The following table contains calculated maximum atomic spin moment, density of states near the Fermi level and degree of spin polarisation near the Fermi level for 8 crystals that contain sodium. The calculations used PBEsol as implemented in VASP.

| crystal | max. spin moment of an atom (μB) | DOS within 0.2 eV of the Fermi level (states/eV per atom) | degree of spin polarisation (%) |
|---|---|---|---|
| NaTiIN (R3m) | 0.670 | 0.44 | 12 |
| Na2Mn2CS (P4mm) | 1.072 | 0.65 | 27 |
| Na2VCS (P-6m2) | 1.098 | 0.60 | 28 |
| Na2HfVO4 (P4/mmm) | 1.828 | 0.30 | 51 |
| NaSmNi4Si2 (P-6m2) | 5.386 | 1.78 | 66 |
| KNaCoF4 (I4mm) | 2.667 | 0.69 | 100 |
| NaMnCl4 (Cmmm) | 3.641 | 0.25 | 100 |
| NaFeF3 (Cmcm) | 3.646 | 0.67 | 100 |

A larger maximum atomic spin moment tends to accompany a higher degree of spin polarisation near the Fermi level, though not in every case. NaSmNi4Si2 departs from this tendency: its maximum atomic spin moment is larger than that of KNaCoF4 (5.386 μB against 2.667 μB), yet its degree of spin polarisation near the Fermi level is lower (66 % against 100 %). Such results leave open whether every crystal listed can be synthesized. Several are hypothetical structures.